### Mean nearest-neighbour distance and surface energy of films with (110) faces from calculation

Below are the calculated mean nearest-neighbour distance and surface energy of 6 films with (110) faces. All values come from MACE-MPA-0 calculations in MACE.

| crystal | crystal structure | film | mean nearest-neighbour distance (Å) | surface energy (J/m²) |
|---|---|---|---|---|
| AlRu(110) | CsCl type | 6.4 Å | 2.5783 | 2.27 |
| Ta(110) | bcc | 16.3 Å | 2.8400 | 2.21 |
| LaSe(110) | rock salt | 8.5 Å | 2.9887 | 0.83 |
| LaMg(110) | CsCl type | 16.8 Å | 3.4097 | 0.68 |
| AlSb(110) | zinc blende | 8.8 Å | 2.6660 | 0.52 |
| ZnF2(110) | rutile | 10.0 Å | 2.0199 | 0.41 |

Among these crystals, the surface energy is highest for AlRu(110), at 2.27 J/m², and lowest for ZnF2(110), at 0.41 J/m². The mean nearest-neighbour distance does not follow the surface energy in any clear way here.